# Calculated elastic constant C12 and longitudinal speed of sound for crystals of two elements

For 13 crystals of two elements I computed the elastic constant C12 and longitudinal speed of sound with BLYP in SIESTA, and the results are collected in the table below.

| crystal | structure | C12 (GPa) | longitudinal speed of sound (km/s) |
|---|---|---|---|
| ScF3 | ReO3 type | 14.03 | 7.545 |
| LiMg | CsCl type | 21.19 | 6.323 |
| YAu | CsCl type | 67.20 | 3.514 |
| WO3 | P6/mmm | 81.75 | 7.173 |
| ScN | rock salt | 100.09 | 9.587 |
| ZrN | rock salt | 107.44 | 7.776 |
| VIr | P4/mmm | 116.70 | 5.183 |
| AlNi | CsCl type | 125.69 | 6.244 |
| TiN | rock salt | 132.72 | 9.770 |
| NbN | rock salt | 144.09 | 7.280 |
| NiSi | P2_13 | 144.47 | 5.576 |
| CoRu | NiAs type | 167.80 | 5.976 |
| WO3 | P4/nmm | 178.17 | 6.121 |

Comparing the longitudinal speed of sound with the elastic constant C12 row by row, no consistent pattern shows up.